**Crystals that contain tin: maximum zone-centre phonon frequency without LO shift and Young's modulus**

The table lists 19 crystals that contain tin together with their maximum zone-centre phonon frequency without LO shift and Young's modulus, calculated with r2SCAN in the unnamed code.

| crystal | max. phonon at Γ, no LO shift (cm⁻¹) | Young's modulus (GPa) |
|---|---|---|
| Sn3CO8 (C2) | 1200.33 | 128 |
| Si5SnC6 (P3m1) | 954.01 | 399 |
| SrCaSn2O6 (P4/mmm) | 808.95 | 245 |
| Si3SnC4 (P-43m) | 807.51 | 379 |
| TiSnO4 (I-4m2) | 780.55 | 141 |
| GeSn5N8 (I-4) | 765.92 | 133 |
| Sn3N4 (I-43d) | 728.74 | 124 |
| Ba3ZrSn2O9 (P4/mmm) | 713.22 | 251 |
| Cd2SnO4 (Pbam) | 611.53 | 142 |
| Zn6SnO8 (Fm-3m) | 608.13 | 168 |
| Si11Sn (R3) | 507.79 | 152 |
| Si5Sn (P3m1) | 493.09 | 139 |
| Si4GeSn (P3m1) | 474.48 | 134 |
| Si3Sn (P-4m2) | 458.02 | 129 |
| Mg2SnS3 (Immm) | 277.61 | 98 |
| MnNiSn (P6_3/mmc) | 247.41 | 98 |
| InRuSn4 (I4/mcm) | 163.30 | 48 |
| AgAuSn2 (P-3m1) | 162.31 | 57 |
| CuAg2Sn (I-4m2) | 156.92 | 55 |

A higher Young's modulus goes, as a rule, with a higher maximum zone-centre phonon frequency without LO shift. Of Zn6SnO8 and Sn3CO8, it is Zn6SnO8 that has the higher Young's modulus (168 GPa, against 128 GPa for Sn3CO8). Its maximum zone-centre phonon frequency without LO shift, however, is lower: 608.13 cm⁻¹ against 1200.33 cm⁻¹. A further exception is Si11Sn, whose Young's modulus of 152 GPa is higher than the 133 GPa of GeSn5N8, while its maximum zone-centre phonon frequency without LO shift of 507.79 cm⁻¹ is lower than that of GeSn5N8 (765.92 cm⁻¹). The 3 crystals that contain carbon have a mean maximum zone-centre phonon frequency without LO shift of 987.28 cm⁻¹. For the remaining crystals the mean is 497.37 cm⁻¹.